Calculated values of maximum shift of a host atom, defect formation energy and outward shift of the neighbours for selenium vacancies in crystals that contain selenium

All values in the table below are results of calculations with r2SCAN+D3(BJ) in VASP. They give the maximum shift of a host atom, defect formation energy and outward shift of the neighbours of 10 selenium vacancies in crystals that contain selenium.

| crystal | crystal structure | defect | max. shift of a host atom (Å) | defect formation energy (eV) | mean outward shift of neighbours (Å) |
|---|---|---|---|---|---|
| NbSe2 | P-6m2 | Se vacancy (site 1 of 4), cell of 35 atoms | 0.65 | 2.46 | 0.3 |
| Sn2SeS3 | Cm | Se vacancy (site 2 of 2), cell of 23 atoms | 0.67 | 1.76 | 0.0 |
| TaMoSe4 | P-6m2 | Se vacancy (next to 3 Ta), cell of 23 atoms | 0.16 | 3.03 | -0.1 |
| Hf2Se3S | P3m1 | Se vacancy (site 2 of 3), cell of 23 atoms | 0.06 | 4.17 | 0.1 |
| GeSnSe4 | P-3m1 | Se vacancy (next to 3 Sn), cell of 23 atoms | 0.52 | 1.58 | 0.0 |
| TaW3Se8 | Pmm2 | Se vacancy (site 3 of 4), cell of 23 atoms | 0.25 | 2.97 | -0.2 |
| Hf4TeSe7 | Pm | Se vacancy (site 6 of 7), cell of 23 atoms | 0.06 | 4.19 | 0.1 |
| ZrSnSe4 | P-3m1 | Se vacancy (next to 3 Zr), cell of 23 atoms | 0.07 | 3.79 | 0.1 |
| SiSe2 | P2_1/c | Se vacancy (site 4 of 4), cell of 23 atoms | 0.53 | 1.27 | 0.0 |
| Hf2TeSe2S | P3m1 | Se vacancy (site 1 of 2), cell of 23 atoms | 0.03 | 4.32 | 0.0 |

The defect formation energy ranges from 1.27 eV for the Se vacancy in SiSe2 to 4.32 eV for the Se vacancy in Hf2TeSe2S. Crystals with a higher defect formation energy tend to have a smaller maximum shift of a host atom. The tendency does not hold for the Se vacancy in NbSe2 and the Se vacancy in GeSnSe4. With a defect formation energy of 2.46 eV, the Se vacancy in NbSe2 exceeds the Se vacancy in GeSnSe4 (1.58 eV), but the maximum shift of a host atom of the Se vacancy in NbSe2, 0.65 Å, is larger than that of the Se vacancy in GeSnSe4, 0.52 Å.

Only neutral defects are treated, and the pure elements serve as the source and sink of the exchanged atoms.